A worked example: maximum zone-centre phonon frequency without LO shift, longitudinal speed of sound and transverse speed of sound in crystals of four elements

We calculated the maximum zone-centre phonon frequency without LO shift, longitudinal speed of sound and transverse speed of sound of 12 crystals of four elements with PET-OMat-S, running the calculations in UPET 0.3.1. The table gathers the results.

```
crystal               max. phonon at Γ, no LO shift (cm⁻¹)  longitudinal speed of sound (km/s)  transverse speed of sound (km/s)
Ti6CrSiC4 (P-6m2)                                      679                                8.50                              4.76
TiNbCr2O8 (Cmmm)                                       755                                8.30                              4.45
HfTi2NbN4 (C2/m)                                       562                                7.25                              3.98
Hf2TiNbO8 (C2/m)                                       772                                6.83                              3.58
AlGaAsN (I2_12_12_1)                                   598                                6.25                              3.63
Hf2NbCN2 (Imm2)                                        623                                6.22                              3.55
CsYHf2O6 (P4/mmm)                                      800                                5.86                              3.25
Zr3Co3SiGe2 (P-6)                                      396                                5.80                              3.11
Ga5Sb2As2P (R3m)                                       335                                4.43                              2.58
Cu2GeSe2S (Cmc2_1)                                     299                                4.39                              2.28
Ba2HfSe2S2 (I4/mmm)                                    324                                4.01                              2.22
Pb8Te4SeS3 (R-3m)                                      148                                3.00                              1.67
```

Start by finding the ends of the range. CsYHf2O6 has the highest maximum zone-centre phonon frequency without LO shift in the table, 800 cm⁻¹, and Pb8Te4SeS3 has the lowest maximum zone-centre phonon frequency without LO shift, 148 cm⁻¹. As a rough rule, crystals with a higher longitudinal speed of sound also tend to have a higher maximum zone-centre phonon frequency without LO shift.

The trend breaks for HfTi2NbN4 and CsYHf2O6: HfTi2NbN4 has a higher longitudinal speed of sound (7.25 km/s, against 5.86 km/s for CsYHf2O6), but the maximum zone-centre phonon frequency without LO shift of HfTi2NbN4 is lower, at 562 cm⁻¹ against 800 cm⁻¹. Ti6CrSiC4 and Hf2TiNbO8 break the trend as well: Ti6CrSiC4 has the higher longitudinal speed of sound (8.50 km/s against 6.83 km/s), yet its maximum zone-centre phonon frequency without LO shift of 679 cm⁻¹ is lower than the 772 cm⁻¹ of Hf2TiNbO8. A mean maximum zone-centre phonon frequency without LO shift of 257 cm⁻¹ for the 3 crystals that contain selenium stands against 613 cm⁻¹ for all the others.